Below you'll find estimated Vickers hardness, maximum zone-centre phonon frequency without LO shift and Poisson's ratio for 13 crystals of space group Cm. These are calculated values. I used UPET 0.3.1 with PET-OMAD-S.

```
crystal	estimated Vickers hardness (GPa)	max. phonon at Γ, no LO shift (cm⁻¹)	Poisson's ratio
In3SbAs2	3	213.84	0.30
In6SbAs5	4	220.88	0.29
Ge11Sn	5	277.63	0.25
Al3Ga3InSb7	4	315.92	0.27
SiGe9	6	374.90	0.25
Si5Ge3Sn4	4	465.09	0.29
Si4GeSn	6	487.92	0.28
Ga2In2AsN3	6	549.36	0.33
Al5BP6	7	602.79	0.28
Ge7Sn3C2	5	607.65	0.29
AlIn5As2N4	6	641.69	0.31
Si4Ge5Sn2C	6	696.67	0.26
Si4Ge3SnC2	9	729.44	0.25
```

In3SbAs2 has the lowest maximum zone-centre phonon frequency without LO shift here, 213.84 cm⁻¹. At the other end is Si4Ge3SnC2, with 729.44 cm⁻¹. Estimated Vickers hardness and maximum zone-centre phonon frequency without LO shift tend to go together. Where the estimated Vickers hardness is higher, the maximum zone-centre phonon frequency without LO shift is usually higher too. It doesn't hold for every pair. SiGe9 has an estimated Vickers hardness of 6 GPa and Ge7Sn3C2 one of 5 GPa. Still, the maximum zone-centre phonon frequency without LO shift of SiGe9 (374.90 cm⁻¹) is lower than that of Ge7Sn3C2 (607.65 cm⁻¹). Al5BP6 does not follow the tendency either, compared with Si4Ge5Sn2C. Its estimated Vickers hardness is higher, at 7 GPa against 6 GPa. Its maximum zone-centre phonon frequency without LO shift is lower, though, at 602.79 cm⁻¹ against 696.67 cm⁻¹. I split the table. The 3 crystals that contain antimony average 250.21 cm⁻¹ in maximum zone-centre phonon frequency without LO shift. The remaining ones average 543.31 cm⁻¹.